In the table that follows, each of 10 films with (010) faces that contain nitrogen is listed with its mean nearest-neighbour distance and surface energy, as calculated in MACE with MACE-MPA-0.

```
crystal          crystal structure    film  mean nearest-neighbour distance (Å)  surface energy (J/m²)
Mg2ZnSi3N6(010)                 Cm   9.2 Å                               1.7769                    1.1
Y2ScGaN4(010)                   Cm   4.9 Å                               2.1146                    2.0
ScTiN2(010)                   Pmmn   6.6 Å                               2.1165                    1.5
Ta2WCN2(010)                  Amm2  13.2 Å                               2.1502                    2.4
KCSN(010)                     Pbcm  16.4 Å                               1.7455                    0.2
Ga2InN3(010)                  Imm2  15.0 Å                               1.9679                    1.5
Ge2N2O(010)                 Cmc2_1  11.7 Å                               1.7901                    1.4
Ta2VCN2(010)                  Amm2   4.5 Å                               1.9803                    3.0
Zr3TiN2(010)                  Amm2   3.8 Å                               2.1376                    2.0
HfTiN(010)                    Cmmm  15.0 Å                               2.1236                    2.3
```

There is a general tendency for the mean nearest-neighbour distance to be larger in crystals whose surface energy is higher, even if not every pair follows it. Ta2VCN2(010) and Zr3TiN2(010) go against this tendency. Ta2VCN2(010) has the higher surface energy (3.0 J/m² against 2.0 J/m²), yet its mean nearest-neighbour distance is smaller: 1.9803 Å against 2.1376 Å. The surface energy ranges from 0.2 J/m² for KCSN(010) up to 3.0 J/m² for Ta2VCN2(010).